### Calculated transverse speed of sound, Poisson's ratio and shear modulus of crystals that contain niobium

In the table I have put together the transverse speed of sound, Poisson's ratio and shear modulus of 9 crystals that contain niobium. I calculated every value myself in the unnamed code at the PBEsol level.

| crystal | structure | transverse speed of sound (km/s) | Poisson's ratio | shear modulus (GPa) |
|---|---|---|---|---|
| Nb8In | I4/mmm | 2.151 | 0.39 | 41 |
| Nb2Ni | I4/mcm | 2.714 | 0.36 | 65 |
| NbAlCuAg | P4mm | 2.861 | 0.31 | 66 |
| NbV5Ni2 | P-4m2 | 3.588 | 0.30 | 96 |
| TaNbP2 | Pc | 3.659 | 0.26 | 120 |
| NbCrN2 | Imma | 4.266 | 0.30 | 136 |
| NbV2C | Cmcm | 4.547 | 0.26 | 153 |
| TaNbMoC3 | I4mm | 4.456 | 0.24 | 208 |
| TaNbC2 | P4/nmm | 4.399 | 0.23 | 218 |

The shear modulus ranges from 41 GPa for Nb8In to 218 GPa for TaNbC2. Crystals with a higher Poisson's ratio mostly have a lower shear modulus, though this is a tendency and not a strict rule. For NbCrN2 and TaNbP2, the relation is reversed. The Poisson's ratio of NbCrN2 is higher (0.30 against 0.26), but its shear modulus is higher (136 GPa against 120 GPa). For the 3 crystals that contain carbon, I got a mean shear modulus of 193 GPa, compared with 87 GPa for all other crystals in the table.